This table gathers calculated values of the band gap, longitudinal speed of sound and maximum atomic spin moment for 7 crystals of space group C2/m. All of them come from PBE calculations run in the unnamed plane-wave code. It should be kept in mind that these results do not show whether the crystals can all be made, as some are purely theoretical.

```
crystal,band gap (eV),longitudinal speed of sound (km/s),max. spin moment of an atom (μB)
Na2FeCoF6,0.0,4.79,3.5
V2Mn2O7,0.2,6.15,3.8
TiNbV2O8,0.0,8.42,1.1
Na2MnFeF6,0.4,4.71,4.2
Nb3Cr2N5,0.0,7.69,2.2
Sr2HfRuO6,0.0,5.95,1.1
K2MgMnF6,2.5,5.27,4.2
```

As a broad tendency, the crystals with a higher longitudinal speed of sound are the ones with a smaller maximum atomic spin moment, though not in every case. One exception is Nb3Cr2N5 compared with Sr2HfRuO6. Although the longitudinal speed of sound of Nb3Cr2N5 is higher, at 7.69 km/s against 5.95 km/s, its maximum atomic spin moment of 2.2 μB is larger than the 1.1 μB of Sr2HfRuO6. Averaged over the 3 crystals that contain fluorine, the longitudinal speed of sound is 4.92 km/s. For the rest of the table the mean is 7.05 km/s. The highest longitudinal speed of sound in this set belongs to TiNbV2O8 (8.42 km/s), and the lowest longitudinal speed of sound belongs to Na2MnFeF6 (4.71 km/s).